The volume per atom, formation energy and maximum atomic spin moment of 9 crystals that contain chromium are tabulated below. I obtained them from calculations with PBE, carried out in VASP.

```
crystal       structure  volume per atom (Å³)  formation energy (eV/atom)  max. spin moment of an atom (μB)
Cr9Ga2Bi           Pmmm                  13.0                        0.21                               0.0
Cr6Co16Ge7        Fm-3m                  12.4                        0.04                               2.7
NbZn4Cr        P6_3/mmc                  14.8                        0.01                               2.9
Cr3Cu4Pd5          Pmmn                  14.1                       −0.01                               3.3
Ba5Cr2Al3Sn       P-6m2                  33.7                       −0.02                               3.8
Sc6Cr8Ga8Rh7      Fm-3m                  15.9                       −0.35                               0.5
Cr2IrB2            Pnnm                   9.7                       −0.38                               0.0
Ba7Cr2Al2Ge9       Fmm2                  29.5                       −0.41                               3.3
Ti4CrC5            C2/m                   9.8                       −0.61                               1.1
```

I see a tendency for the volume per atom to follow the maximum atomic spin moment: where the maximum atomic spin moment is larger, the volume per atom is mostly larger too. An example against the trend: Cr6Co16Ge7 has a larger maximum atomic spin moment than Sc6Cr8Ga8Rh7, 2.7 μB compared with 0.5 μB, and still a smaller volume per atom, 12.4 Å³ compared with 15.9 Å³. A further counterexample is Ti4CrC5 compared with Cr9Ga2Bi. The maximum atomic spin moment of Ti4CrC5 is larger (1.1 μB vs. 0.0 μB), while its volume per atom of 9.8 Å³ is smaller than the 13.0 Å³ I computed for Cr9Ga2Bi. The volume per atom ranges from 9.7 Å³ for Cr2IrB2 to 33.7 Å³ for Ba5Cr2Al3Sn.